# Project table of gallium-doped crystals with change in volume per atom, distance to the site's neighbours and substitution energy

The table below lists the change in volume per atom, distance to the site's neighbours and substitution energy of 10 gallium-doped crystals, all calculated with PBEsol in GPAW.

```
crystal     crystal structure                      defect  change in volume (%)  mean distance to neighbours (Å)  substitution energy (eV)
AlF3                     R-3c  Ga-doped, cell of 32 atoms                   0.7                           1.9054                       3.8
SiC               zinc blende  Ga-doped, cell of 54 atoms                   0.8                           2.0146                       2.8
NiSi2                fluorite  Ga-doped, cell of 24 atoms                   0.3                           2.3893                      -0.1
Si2Ge                    P3m1  Ga-doped, cell of 24 atoms                   0.6                           2.4269                       0.4
Si2Ge9Sn                 P3m1  Ga-doped, cell of 48 atoms                  -1.1                           2.4337                      -0.3
SiGe2Sn                   R3m  Ga-doped, cell of 28 atoms                  -1.8                           2.4397                      -0.1
Cu2ZnSnSe4              I-42m  Ga-doped, cell of 32 atoms                  -1.6                           2.4489                      -0.6
WSiGe                    I4mm  Ga-doped, cell of 27 atoms                   0.1                           2.6748                      -0.1
Ru4Si3Ge                   R3  Ga-doped, cell of 32 atoms                  -0.1                           2.7273                       0.0
Al7Co                    P2/m  Ga-doped, cell of 32 atoms                   0.1                           2.8474                       0.0
```

No crystal in the table has a change in volume per atom above that of Ga-doped SiC (0.8 %) or below that of Ga-doped SiGe2Sn (-1.8 %). On the whole, the substitution energy goes up as the change in volume per atom goes up. Expect some exceptions. For Ga-doped NiSi2 and Ga-doped Ru4Si3Ge the rule breaks down. The change in volume per atom is 0.3 % for Ga-doped NiSi2 and -0.1 % for Ga-doped Ru4Si3Ge, while the substitution energy is -0.1 eV for Ga-doped NiSi2 and 0.0 eV for Ga-doped Ru4Si3Ge, so the substitution energy of Ga-doped NiSi2 is lower. Averaged over the 3 crystals that contain tin, the change in volume per atom is -1.5 %, compared with 0.4 % for the remaining ones.

Defects are neutral throughout, and each energy is for atoms exchanged with the pure elements.